For 18 point defects in crystals that contain strontium, the maximum shift of a host atom, gap between filled and empty levels and defect formation energy come from calculations with PBEsol in the unnamed plane-wave code. The table collects them.

| crystal | crystal structure | defect | max. shift of a host atom (Å) | gap between filled and empty levels (eV) | defect formation energy (eV) |
|---|---|---|---|---|---|
| BaSrTi2O6 | R3m | Ti vacancy (site 1 of 2), cell of 29 atoms | 0.4 | 0.000 | 15.06 |
| SrTa2O6 | P4/mmm | Ta vacancy, cell of 35 atoms | 1.5 | 0.861 | 14.85 |
| SrTaNO2 | C2/m | Ta vacancy (site 2 of 3), cell of 39 atoms | 0.3 | 0.000 | 14.49 |
| Sr2GaSbO6 | I4/m | Sb vacancy, cell of 39 atoms | 0.2 | 0.000 | 12.03 |
| SrSc2ZrO6 | Pmc2_1 | Sc interstitial, cell of 41 atoms | 0.8 | 0.166 | 5.31 |
| Ba3SrMo4O16 | P1 | O vacancy (site 7 of 16), cell of 23 atoms | 0.3 | 1.258 | 5.15 |
| SrSb2O6 | P-31m | O vacancy, cell of 26 atoms | 0.2 | 1.651 | 3.69 |
| Sr2MgB2S6 | C2/m | S vacancy (3-fold site), cell of 32 atoms | 0.7 | 0.491 | 3.46 |
| SrSnS3 | Pnma | Sn-on-S antisite (next to 1 Sn), cell of 40 atoms | 0.4 | 0.000 | 3.31 |
| SrCu2S2 | I4/mmm | S-on-Cu antisite, cell of 45 atoms | 0.5 | 0.000 | 1.80 |
| Sr3TaAl3Si2O14 | P321 | O interstitial, cell of 47 atoms | 0.5 | 4.291 | 1.16 |
| SrN6 | Fddd | O interstitial, cell of 57 atoms | 0.8 | 2.251 | 0.66 |
| SrLu2O4 | Cmcm | Lu-on-Sr antisite, cell of 28 atoms | 0.3 | 0.000 | 0.54 |
| Sr2Ca2Sb2O | Imm2 | Sr-on-Ca antisite (14-fold site), cell of 35 atoms | 0.1 | 0.793 | 0.27 |
| Sr3GeO5 | P-43m | O interstitial, cell of 37 atoms | 0.1 | 2.412 | -0.29 |
| SrZrTeO6 | P312 | Li interstitial, cell of 28 atoms | 0.1 | 0.000 | -1.53 |
| Sr2LaRuO6 | R-3 | La-on-Sr antisite, cell of 30 atoms | 0.1 | 0.000 | -1.71 |
| SrZnSbF | P4/nmm | O interstitial, cell of 33 atoms | 0.5 | 0.559 | -1.99 |

Across these crystals, the gap between filled and empty levels says little about the maximum shift of a host atom. The mean gap between filled and empty levels is 1.717 eV for the 3 crystals that contain tantalum, and 0.639 eV for the others. The defects carry no charge. Their energies refer to the pure elements as the source and sink of atoms.